### Results for crystals of space group Amm2: formation energy and mean nearest-neighbour distance

For 14 crystals of space group Amm2, the table lists formation energy and mean nearest-neighbour distance. These are calculated values, obtained with PBEsol in VASP. The mean atomic mass follows from the formula alone and needs no calculation of this kind.

| crystal | formation energy (eV/atom) | mean atomic mass (u) | mean nearest-neighbour distance (Å) |
|---|---|---|---|
| HgSn3Te3Se | −0.2511 | 127 | 2.88 |
| Zn3Ga2Hg3 | 0.0986 | 117 | 2.74 |
| Y2AlRe2Sb | −0.2728 | 116 | 2.71 |
| ZrV2W3Si3 | −0.3664 | 92 | 2.51 |
| Ni3Pt2RuSi3 | −0.6264 | 84 | 2.31 |
| Zr3Ta5N8 | −1.4920 | 81 | 2.21 |
| Y2Mg3Ag5 | −0.0762 | 79 | 2.73 |
| FeNiCu5Pt | 0.0129 | 78 | 2.51 |
| Ni2CuSn | −0.1656 | 75 | 2.54 |
| Ta5V3N8 | −1.2695 | 73 | 2.13 |
| ZnCdW4O10 | −1.5626 | 67 | 1.93 |
| Hf3NbO8 | −3.3302 | 63 | 2.05 |
| Ti3SiN2 | −1.1160 | 33 | 2.08 |
| KBC7 | −0.1162 | 15 | 1.61 |

Of all the crystals here, HgSn3Te3Se has the largest mean nearest-neighbour distance (2.88 Å) and KBC7 the smallest (1.61 Å). In most cases a larger mean nearest-neighbour distance goes with a higher mean atomic mass, although there are exceptions. The trend breaks down for Y2Mg3Ag5 and ZrV2W3Si3. Although Y2Mg3Ag5 has the larger mean nearest-neighbour distance of the two (2.73 Å and 2.51 Å), its mean atomic mass is lower than that of ZrV2W3Si3 (79 u and 92 u). Ni2CuSn is another exception: its mean nearest-neighbour distance is larger than that of Ni3Pt2RuSi3 (2.54 Å against 2.31 Å), yet its mean atomic mass is lower (75 u against 84 u).

These results don't show whether each crystal can be made, and a few of them have only ever existed on paper.